## Mean nearest-neighbour distance and density of crystals of space group R-3m that contain nitrogen

For 14 crystals of space group R-3m that contain nitrogen, we calculated mean nearest-neighbour distance and density with PET-OMat-S+D3(BJ) in UPET. The results are in the table. The column with mean atomic mass needs no calculation. The formula fixes it.

| crystal | mean atomic mass (u) | mean nearest-neighbour distance (Å) | density (g/cm³) |
|---|---|---|---|
| HfIN | 106.5 | 2.44 | 8.7 |
| MgPbN2 | 64.9 | 2.30 | 8.7 |
| NaTaN2 | 58.0 | 2.20 | 8.2 |
| AlGa4In3N8 | 47.6 | 2.16 | 7.4 |
| Y3InN4 | 54.7 | 2.40 | 6.5 |
| Al3Ga4InN8 | 36.7 | 2.09 | 6.4 |
| MgSnN2 | 42.8 | 2.23 | 6.3 |
| Ga3NO3 | 38.7 | 1.93 | 6.1 |
| ZrBrN | 61.7 | 2.39 | 5.5 |
| MgGeN2 | 31.2 | 2.08 | 5.5 |
| Si5GeN8 | 23.2 | 1.81 | 4.5 |
| Sc3Al2N5 | 25.9 | 2.14 | 4.3 |
| MgSiN2 | 20.1 | 1.98 | 4.0 |
| Al3NO3 | 20.4 | 1.85 | 3.7 |

- Across the table, the mean nearest-neighbour distance ranges from 1.81 Å for Si5GeN8 to 2.44 Å for HfIN.
- In most cases, the crystal with the larger mean nearest-neighbour distance also has the higher mean atomic mass.
- Compare Sc3Al2N5 and Ga3NO3. Sc3Al2N5 has a larger mean nearest-neighbour distance (2.14 Å, against 1.93 Å for Ga3NO3), but a lower mean atomic mass (25.9 u, against 38.7 u).